Young's modulus, maximum zone-centre phonon frequency without LO shift and transverse speed of sound for a set of crystals of space group R3

Calculations with PET-OMAD-S in UPET gave the Young's modulus, maximum zone-centre phonon frequency without LO shift and transverse speed of sound of the 20 crystals of space group R3 in this table.

| crystal | Young's modulus (GPa) | max. phonon at Γ, no LO shift (cm⁻¹) | transverse speed of sound (km/s) |
|---|---|---|---|
| CuAuSn2 | 69.77 | 213 | 1.591 |
| Mg2TiGeSe6 | 56.83 | 266 | 2.089 |
| Ta3MoSe6 | 159.57 | 282 | 2.560 |
| Li2TaVSe6 | 43.09 | 334 | 1.655 |
| Mg2ZrTiS6 | 80.84 | 351 | 3.088 |
| Co3PtSi4 | 220.55 | 404 | 3.066 |
| Ag6SbPS6 | 15.52 | 422 | 0.982 |
| Co3NiSi4 | 282.22 | 431 | 4.019 |
| Co3IrSi4 | 259.64 | 432 | 3.340 |
| Si13Sn | 115.59 | 496 | 4.070 |
| Si13Ge | 125.31 | 501 | 4.402 |
| Ru4Si3C | 237.86 | 572 | 3.272 |
| Y2Sc3GaN6 | 155.71 | 643 | 3.578 |
| Si13C | 149.28 | 671 | 4.935 |
| Sc3Al2GaN6 | 169.26 | 676 | 4.094 |
| MgZnGe2O6 | 205.39 | 678 | 3.750 |
| Li2NbBiO6 | 173.54 | 751 | 3.375 |
| ZrSi5C6 | 295.33 | 855 | 5.619 |
| Na2HfMoO6 | 160.03 | 889 | 3.283 |
| Si3Ge3N8 | 296.11 | 894 | 4.964 |

Where the transverse speed of sound is higher, the maximum zone-centre phonon frequency without LO shift tends to be higher as well. Compare Si13Ge and Na2HfMoO6: Si13Ge has the higher transverse speed of sound (4.402 km/s, 3.283 km/s), but the lower maximum zone-centre phonon frequency without LO shift (501 cm⁻¹, 889 cm⁻¹). Compare Ru4Si3C (transverse speed of sound 3.272 km/s, maximum zone-centre phonon frequency without LO shift 572 cm⁻¹) with Na2HfMoO6 (transverse speed of sound 3.283 km/s, maximum zone-centre phonon frequency without LO shift 889 cm⁻¹): close in transverse speed of sound, clearly apart in maximum zone-centre phonon frequency without LO shift. Split the table: 3 crystals contain selenium, with a mean transverse speed of sound of 2.101 km/s. The others average 3.613 km/s. ZrSi5C6 has the highest transverse speed of sound in the table, 5.619 km/s. Ag6SbPS6 has the lowest transverse speed of sound, 0.982 km/s.